**Calculated change in volume per atom and distance to the site's neighbours for point defects in crystals that contain titanium**

r2SCAN calculations in VASP gave the change in volume per atom and distance to the site's neighbours listed here for 7 point defects in crystals that contain titanium.

| crystal | crystal structure | defect | change in volume (%) | mean distance to neighbours (Å) |
|---|---|---|---|---|
| HfTi2CN2 | P3m1 | Nb-doped, cell of 24 atoms | −0.78 | 2.228 |
| BaTiO3 | P4mm | 12.5% Mg | 0.92 | 2.112 |
| TiNbCN | P-6m2 | 16.7% Mn | −0.10 | 2.060 |
| Ti3Al2W3C4 | P-3m1 | 16.7% Fe | −0.15 | 2.908 |
| TiMo7 | Cmmm | 7.14% Nb | 0.88 | 2.752 |
| TiSi2 | Fddd | 25% Nb | 0.94 | 2.696 |
| TiFe2Sn | Heusler | 25% Al | −2.58 | 2.523 |

The distance to the site's neighbours says little about the change in volume per atom in this set of crystals. TiSi2 with 25% Nb tops the table in change in volume per atom with 0.94 %, while TiFe2Sn with 25% Al is at the bottom with −2.58 %.